**Computed formation energy and minimum direct gap of crystals of space group Amm2**

This table gives the formation energy and minimum direct gap of 10 crystals of space group Amm2. Every value was computed with PBEsol using VASP.

```
crystal	formation energy (eV/atom)	minimum direct gap (eV)
ScNbF8	-3.37	4.2
HfTi3O8	-3.19	3.0
Hf4ZnCdO10	-3.01	3.6
Ba3SrSn2O8	-2.49	2.8
Li4CrMoO8	-2.11	2.9
MgZnO2	-2.11	2.9
ZnCdSn4O10	-1.58	0.9
Sc2AlIn3N6	-0.73	1.6
TiSi3C4	-0.13	1.6
Al3GaSb4	-0.11	0.5
```

Minimum direct gap and formation energy tend to move in opposite directions here: where the minimum direct gap is larger, the formation energy is usually lower. Li4CrMoO8 and Ba3SrSn2O8 run against this tendency: Li4CrMoO8 has the larger minimum direct gap of the two (2.9 eV against 2.8 eV), yet its formation energy is higher (-2.11 eV/atom against -2.49 eV/atom). Values of minimum direct gap range from 0.5 eV for Al3GaSb4 up to 4.2 eV for ScNbF8.